### Results for crystals of three elements: volume per atom and density

We calculated the volume per atom and density of 11 crystals of three elements. The calculations used r2SCAN and were run in the unnamed plane-wave code. Unlike the other columns, the mean atomic mass was not calculated. It is taken from the formula.

| crystal | structure | mean atomic mass (u) | volume per atom (Å³) | density (g/cm³) |
|---|---|---|---|---|
| Na3ClF2 | C2/m | 23.74 | 15.5 | 2.55 |
| Cr3MoO12 | P4mm | 27.75 | 13.8 | 3.34 |
| In2HgS4 | P-42m | 79.78 | 26.1 | 5.07 |
| Na2WO4 | spinel | 41.97 | 13.4 | 5.20 |
| Sc2AlGa3 | R-3m | 54.34 | 17.3 | 5.21 |
| NaBiO2 | P2_1/m | 65.99 | 18.1 | 6.05 |
| NiCuO2 | P-4m2 | 38.56 | 10.2 | 6.30 |
| YAlIn2 | P4/mmm | 86.38 | 22.8 | 6.30 |
| ZnCd5O6 | Amm2 | 60.29 | 14.6 | 6.83 |
| AuBS2 | I-42d | 67.97 | 16.0 | 7.05 |
| VMoN2 | P312 | 43.73 | 9.3 | 7.82 |

In2HgS4 has the largest volume per atom in the table, 26.1 Å³. VMoN2 has the smallest, 9.3 Å³. The volume per atom and the mean atomic mass tend to rise together. A larger volume per atom usually comes with a higher mean atomic mass. Na3ClF2 and VMoN2 break the tendency. With 15.5 Å³, Na3ClF2 has a larger volume per atom than VMoN2, which has 9.3 Å³. Yet the mean atomic mass of Na3ClF2, 23.74 u, is lower than that of VMoN2, 43.73 u.